Calculated density of states near the Fermi level and maximum atomic spin moment of films with (100) faces that contain palladium

This table holds calculated density of states near the Fermi level and maximum atomic spin moment for 16 films with (100) faces that contain palladium, obtained with PBEsol in VASP 6.6.1.

<table>
<tr><th>crystal</th><th>crystal structure</th><th>film</th><th>DOS within 0.2 eV of the Fermi level (states/eV per atom)</th><th>max. spin moment of an atom (μB)</th></tr>
<tr><td>Ni5Pd2(100)</td><td>C2/m</td><td>8.0 Å</td><td>1.77</td><td>0.82</td></tr>
<tr><td>Co4Pd2Pt(100)</td><td>–</td><td>10 Å, Pt at the surface</td><td>1.11</td><td>1.91</td></tr>
<tr><td>Ni3Pd(100)</td><td>Pmmn</td><td>6.2 Å</td><td>1.99</td><td>0.78</td></tr>
<tr><td>Ni2Pd(100)</td><td>Immm</td><td>3.9 Å</td><td>1.78</td><td>0.85</td></tr>
<tr><td>Ni3Pd2(100)</td><td>–</td><td>7 Å, Pd at the surface</td><td>1.69</td><td>0.83</td></tr>
<tr><td>NiPd(100)</td><td>C2/m</td><td>4.3 Å</td><td>1.72</td><td>0.89</td></tr>
<tr><td>Ni3AuPd2(100)</td><td>–</td><td>13 Å, Au at the surface</td><td>1.45</td><td>0.79</td></tr>
<tr><td>FeNi2Pd(100)</td><td>I4/mmm</td><td>5.4 Å</td><td>1.13</td><td>3.10</td></tr>
<tr><td>Co4NiPd2(100)</td><td>–</td><td>10 Å, Ni at the surface</td><td>1.17</td><td>1.81</td></tr>
<tr><td>Th5Mn4Pd6Si10(100)</td><td>–</td><td>10 Å, Mn at the surface</td><td>0.76</td><td>2.89</td></tr>
<tr><td>CoPdGe(100)</td><td>P4/nmm</td><td>3.6 Å</td><td>1.04</td><td>1.41</td></tr>
<tr><td>CoPd(100)</td><td>Pmmn</td><td>4.0 Å</td><td>1.26</td><td>2.06</td></tr>
<tr><td>FeCo2Pd2(100)</td><td>C2/m</td><td>10.9 Å</td><td>1.03</td><td>2.88</td></tr>
<tr><td>Co4Pd3(100)</td><td>–</td><td>10 Å, Pd at the surface</td><td>1.09</td><td>1.89</td></tr>
<tr><td>Ni3Pd2Pt(100)</td><td>–</td><td>13 Å, Pt at the surface</td><td>1.70</td><td>0.88</td></tr>
<tr><td>Ni3AuPd(100)</td><td>–</td><td>7 Å, Au at the surface</td><td>1.67</td><td>0.73</td></tr>
</table>

At the top of the range in maximum atomic spin moment stood FeNi2Pd(100) with 3.10 μB, and at the bottom Ni3AuPd(100) with 0.73 μB. Where the maximum atomic spin moment was larger, the density of states near the Fermi level was usually lower. This did not hold for Ni2Pd(100) and Ni3AuPd(100). Ni2Pd(100) had a larger maximum atomic spin moment (0.85 μB, against 0.73 μB for Ni3AuPd(100)), and yet its density of states near the Fermi level was higher: 1.78 states/eV per atom against 1.67 states/eV per atom. The tendency also failed for NiPd(100) and Ni3AuPd2(100). Here NiPd(100) was the crystal with the larger maximum atomic spin moment, 0.89 μB compared with 0.79 μB, and still its density of states near the Fermi level was higher than that of Ni3AuPd2(100): 1.72 states/eV per atom against 1.45 states/eV per atom.